### Computed maximum atomic spin moments for crystals of space group P-3m1

The table below lists the maximum atomic spin moments of 16 crystals of space group P-3m1, calculated with LDA in FLEUR MaX-R8.1. The geometries come from an earlier relaxation with PBEsol. No calculation is involved in the mean atomic mass, which is obtained from the formula of each crystal.

```
crystal      max. spin moment of an atom (μB)  mean atomic mass (u)
Al2Co                                    0.31                 37.63
NiCu                                     0.38                 61.12
TiNbCrN3                                 1.76                 39.13
Ti4NbCrN6                                1.80                 35.03
Pr2O3                                    1.90                 65.96
FeCo2                                    1.92                 57.90
MnFe5                                    2.03                 55.69
Mn2CoNiSi2                               2.08                 47.28
Zn2Fe3Au                                 2.32                 82.54
Mn3Ga2Co6Ge                              2.62                 60.87
Mn3Ga2Co6Sn                              2.69                 64.71
Zn2Cr3Au                                 2.92                 80.62
CaMn2Bi2                                 3.53                113.58
Ho2SO2                                   3.82                 78.78
Sm2O3                                    5.07                 69.74
Gd2O3                                    6.88                 72.50
```

In most cases, a crystal with a larger maximum atomic spin moment than another also has the higher mean atomic mass of the two. Compared with NiCu, Mn2CoNiSi2 has a larger maximum atomic spin moment (2.08 μB versus 0.38 μB) but a lower mean atomic mass (47.28 u versus 61.12 u), contrary to the general pattern. At 6.88 μB, Gd2O3 has the largest maximum atomic spin moment in the table, and Al2Co, at 0.31 μB, has the smallest.